The following table holds the Drude plasma energy, formation energy and product of resistivity and mean free path of 11 crystals that contain copper. All values come from calculations with r2SCAN+rVV10 in the unnamed plane-wave code. We do not establish here that all of these crystals can be made. Some of them exist only on paper.

```
crystal   structure  Drude plasma energy (eV)  formation energy (eV/atom)  resistivity × mean free path (×10⁻¹⁶ Ω m²)
TiAlCuPt      F-43m                     1.865                      -0.766                                      34.200
AlCuPt2      P4/mmm                     4.359                      -0.737                                      20.108
AlNi2Cu      P4/mmm                     4.046                      -0.385                                      18.269
AlCuPd2      P4/mmm                     4.950                      -0.624                                      17.412
TiAlNiCu      F-43m                     3.316                      -0.505                                      16.057
TiAlCuRh      F-43m                     3.919                      -0.668                                      10.680
TiAlCuIr      F-43m                     3.934                      -0.711                                      10.560
Al3Cu2Ag     P4/mmm                     7.383                      -0.097                                       9.304
CuSn2      fluorite                     8.851                       0.066                                       8.519
AlCuRh2      P4/mmm                     4.910                      -0.556                                       8.013
CuW          P4/mmm                     6.827                       0.396                                       7.617
```

The product of resistivity and mean free path spans from 7.617 ×10⁻¹⁶ Ω m² for CuW to 34.200 ×10⁻¹⁶ Ω m² for TiAlCuPt. Sorting by formation energy, we find that the product of resistivity and mean free path mostly falls as the formation energy rises. A comparison of AlNi2Cu and TiAlCuIr runs against this tendency. AlNi2Cu has the higher formation energy of the two (-0.385 eV/atom against -0.711 eV/atom), while its product of resistivity and mean free path (18.269 ×10⁻¹⁶ Ω m²) is larger than that of TiAlCuIr (10.560 ×10⁻¹⁶ Ω m²). Al3Cu2Ag and AlCuRh2 contradict the tendency too. The formation energy is -0.097 eV/atom for Al3Cu2Ag and -0.556 eV/atom for AlCuRh2, so Al3Cu2Ag has the higher formation energy, yet the product of resistivity and mean free path of Al3Cu2Ag, at 9.304 ×10⁻¹⁶ Ω m², is larger than the value of 8.013 ×10⁻¹⁶ Ω m² for AlCuRh2.